Table of computed elastic constant C12 and shear modulus for crystals of four elements

The table lists the elastic constant C12 and shear modulus of 7 crystals of four elements. We calculate all values with PET-OMat-S in UPET.

```
crystal	C12 (GPa)	shear modulus (GPa)
Al4Ir2Ru2Mo (P3m1)	147.10	28
Ce2FeRuSi2 (P-4m2)	64.53	33
TiTaAl3Ni3 (R3m)	126.03	48
TiCrPb2O6 (P4/mmm)	131.42	71
Sr2ZrTaO6 (P4/mmm)	79.14	74
Sr3HfMn2O9 (P4/mmm)	67.62	92
HfTiAl3C4 (P-6m2)	128.87	140
```

The elastic constant C12 ranges from 64.53 GPa for Ce2FeRuSi2 to 147.10 GPa for Al4Ir2Ru2Mo. We find no clear trend linking the shear modulus to the elastic constant C12 across these crystals. The 3 crystals that contain aluminium have a mean elastic constant C12 of 134.00 GPa, and the remaining ones a mean elastic constant C12 of 85.68 GPa.